**Computed maximum atomic spin moment and band gap on the k-point mesh of crystals of four elements**

Calculated values (PBE+U, VASP 6.6.1) of the maximum atomic spin moment and band gap on the k-point mesh are listed for 10 crystals of four elements. A gap below 0.1 eV counts as zero. Unlike the other columns, the mean atomic mass is not a result of the calculations but of the formula.

| crystal | max. spin moment of an atom (μB) | mean atomic mass (u) | gap on the k-point mesh (eV) |
|---|---|---|---|
| K2NiCuF6 (P4mm) | 1.9 | 31.4 | 0.00 |
| NaVSbO4 (P4_322) | 1.9 | 37.1 | 0.24 |
| VCdCuO4 (Cmcm) | 0.0 | 41.6 | 1.18 |
| VAgO2F2 (P2_1/m) | 0.0 | 38.1 | 1.35 |
| Mg2CdCo2O5 (P1) | 2.7 | 35.9 | 1.75 |
| CsBeNiF6 (Imma) | 2.3 | 35.0 | 1.89 |
| Li6Mn2CoO6 (C2/c) | 4.5 | 20.4 | 2.11 |
| CsNaNiO2 (C2/m) | 1.6 | 49.3 | 2.16 |
| LiVCdF6 (P-31c) | 1.9 | 31.6 | 2.61 |
| K2NaCr3F12 (R-3m) | 2.9 | 27.0 | 3.16 |

In most cases, the crystal with the larger maximum atomic spin moment has the lower mean atomic mass. Counterexample: Mg2CdCo2O5 and K2NiCuF6. Maximum atomic spin moment: 2.7 μB and 1.9 μB. Mean atomic mass: 35.9 u and 31.4 u. So Mg2CdCo2O5 has the larger maximum atomic spin moment and yet the higher mean atomic mass. The 4 crystals that contain vanadium have a mean maximum atomic spin moment of 0.9 μB, the others one of 2.6 μB.